Calculations with PET-MAD-S 1.6, run in UPET 0.3.1, provide the maximum zone-centre phonon frequency without LO shift and Young's modulus of the 6 crystals of space group Fmm2 listed below.

<table>
<tr><th>crystal</th><th>max. phonon at Γ, no LO shift (cm⁻¹)</th><th>Young's modulus (GPa)</th></tr>
<tr><td>Ta2W2Mo</td><td>197.0</td><td>217</td></tr>
<tr><td>PtRu7</td><td>242.3</td><td>356</td></tr>
<tr><td>InRh2Ge3</td><td>263.2</td><td>121</td></tr>
<tr><td>NbWMoSi6</td><td>410.9</td><td>367</td></tr>
<tr><td>TaWMoSi6</td><td>411.9</td><td>370</td></tr>
<tr><td>VWMoSi6</td><td>453.5</td><td>395</td></tr>
</table>

A higher Young's modulus is usually accompanied by a higher maximum zone-centre phonon frequency without LO shift in this table. Not every crystal fits. Ta2W2Mo has a higher Young's modulus than InRh2Ge3 (217 GPa against 121 GPa), but a lower maximum zone-centre phonon frequency without LO shift (197.0 cm⁻¹ against 263.2 cm⁻¹). The extremes of the maximum zone-centre phonon frequency without LO shift in this set are VWMoSi6, at 453.5 cm⁻¹, and Ta2W2Mo, at 197.0 cm⁻¹, the former being the highest and the latter the lowest. Averaged over the 3 crystals that contain silicon, the maximum zone-centre phonon frequency without LO shift is 425.4 cm⁻¹. For the remaining crystals the average is 234.2 cm⁻¹. Descending one group, as in VWMoSi6 453.5 cm⁻¹, NbWMoSi6 410.9 cm⁻¹, TaWMoSi6 411.9 cm⁻¹, the maximum zone-centre phonon frequency without LO shift neither rises nor falls consistently.